### The net spin moment per atom and volume per atom of crystals that contain niobium

The table below lists the net spin moment per atom and volume per atom of 6 crystals that contain niobium. I calculated all values with LAK in VASP 6.6.1.

| crystal | net moment per atom (μB) | volume per atom (Å³) |
|---|---|---|
| HfNbCr2N2 (P4mm) | 0.000 | 11.864 |
| NbVWMoO10 (Pmm2) | 0.007 | 14.135 |
| TaNb2VO8 (Cmmm) | 0.333 | 11.955 |
| NbAlCo2 (Heusler) | 0.501 | 13.661 |
| NbCo2Pt (Heusler) | 0.939 | 14.600 |
| NbCo2Ir (Heusler) | 1.163 | 14.292 |

I find the largest net spin moment per atom for NbCo2Ir, 1.163 μB, and the smallest for HfNbCr2N2, 0.000 μB. A larger volume per atom usually goes with a larger net spin moment per atom here. Compare NbVWMoO10 with TaNb2VO8. Although NbVWMoO10 has the larger volume per atom, 14.135 Å³ against 11.955 Å³, its net spin moment per atom of 0.007 μB is smaller than that of TaNb2VO8, 0.333 μB. The 3 crystals that contain cobalt have a mean net spin moment per atom of 0.868 μB, the others one of 0.113 μB.